### Table of density of states near the Fermi level and distance to the site's neighbours for point defects in crystals that contain molybdenum

We computed the density of states near the Fermi level and distance to the site's neighbours of 12 point defects in crystals that contain molybdenum with PBE in the unnamed code. The values are listed below.

```
crystal   crystal structure                             defect  DOS within 0.4 eV of the Fermi level (states/eV per atom)  mean distance to neighbours (Å)
MoSiGe               Pmn2_1                           12.5% Al                                                       0.19                             2.75
MoSi3C4                  Cm         Ga-doped, cell of 32 atoms                                                       0.23                             2.04
NbMo2CN2               P3m1          B-doped, cell of 24 atoms                                                       0.28                             2.24
WMoTe4                    –  Bi-doped, sheet, cell of 36 atoms                                                       0.35                             3.16
TiAl10Mo                R-3         Sn-doped, cell of 48 atoms                                                       0.38                             2.91
Mo5B6                  Cmmm                              20% V                                                       0.43                             2.30
MoN                  P6_3mc         Cl-doped, cell of 32 atoms                                                       0.43                             2.41
TaMoC2                P-6m2          O-doped, cell of 48 atoms                                                       0.46                             2.27
CrMo3N4               P-3m1          V-doped, cell of 32 atoms                                                       0.49                             2.09
TaMoSe4                   –  As-doped, sheet, cell of 36 atoms                                                       0.52                             2.59
Al2Mo                  Cmmm         Cd-doped, cell of 54 atoms                                                       0.68                             2.83
Mo                      bcc         Ni-doped, cell of 32 atoms                                                       0.73                             2.74
```

Among the crystals in the table, Bi-doped WMoTe4 has the largest distance to the site's neighbours (3.16 Å) and Ga-doped MoSi3C4 has the smallest distance to the site's neighbours (2.04 Å). For these crystals, the density of states near the Fermi level and the distance to the site's neighbours appear to vary independently of each other.